For this numerical experiment the band gap, effective hole mass and density of 11 crystals that contain silver were calculated with HSE06, using VASP, and the results are collected in the following table. No calculation was needed for the mean atomic mass, which is obtained directly from the chemical formula.

```
crystal	mean atomic mass (u)	band gap (eV)	hole mass (mₑ)	density (g/cm³)
AlGa3Ag4Te8 (C2)	106	1.346	0.2	5.68
CdCuAgSiSe4 (I-4)	78	1.425	0.4	5.38
AlGa3Ag4Se8 (C2)	81	1.616	0.4	5.40
CdAg2SiSe2S2 (C2)	72	1.735	1.0	4.99
CaAg2S2 (P-3m1)	64	1.868	0.5	5.08
Ag3P (ReO3 type)	89	1.998	0.7	5.28
Al2Ag2SO3 (C2)	44	2.195	1.8	4.93
AlAg2BSe4 (I-4)	71	2.383	0.7	5.40
AlGa3Ag4S8 (C2)	58	2.476	0.6	4.44
Cd2Cu3AgI8 (C2)	110	2.682	0.6	5.12
AlAgSeS (I2_12_12_1)	61	2.697	1.0	4.44
```

A general tendency emerges from the data, in that a smaller effective hole mass is usually found in crystals with a higher density. An exception to the trend appears when AlAg2BSe4 is compared with CaAg2S2. The density of AlAg2BSe4, 5.40 g/cm³, is higher than that of CaAg2S2, 5.08 g/cm³, and still its effective hole mass is larger, 0.7 mₑ against 0.5 mₑ. The series AlGa3Ag4S8 0.6 mₑ, AlGa3Ag4Se8 0.4 mₑ, AlGa3Ag4Te8 0.2 mₑ differs only in one element, which moves down a group of the periodic table, and the effective hole mass drops with every step.